This table collects our PET-OMat-S results for the minimum optical phonon frequency and density of 11 crystals that contain antimony. We run all calculations in UPET.

| crystal | structure | min. optical phonon at Γ (cm⁻¹) | density (g/cm³) |
|---|---|---|---|
| Ni3Sn2Sb2 | Cm | 86.1 | 8.4 |
| Al3SbP2 | I-4m2 | 79.7 | 3.1 |
| Ga2BSbAs2 | Cm | 63.3 | 5.3 |
| AlGa3Sb2P6 | P1 | 48.4 | 4.1 |
| AlGa5SbN5 | P3m1 | 37.2 | 5.6 |
| In2SbAs | R3m | 33.1 | 5.3 |
| Ga2TlSb3 | I-4m2 | 29.9 | 6.0 |
| MgZn2SbP | P4mm | 15.7 | 4.6 |
| Cu2SbBr | R-3m | -50.0 | 6.9 |
| Sb2Se8I | I422 | -70.2 | 5.0 |
| Ni6SbS2 | I4mm | -72.0 | 7.4 |

In this table, minimum optical phonon frequency and density show no clear relation. Averaged over the 3 crystals that contain phosphorus, the density is 3.9 g/cm³, against 6.2 g/cm³ for the remaining crystals. Ni3Sn2Sb2 has the highest density in the table, 8.4 g/cm³, and Al3SbP2 has the lowest density, 3.1 g/cm³.

In the phonon table, a negative frequency marks an imaginary mode. Such a mode shows that the structure is not stable in this form.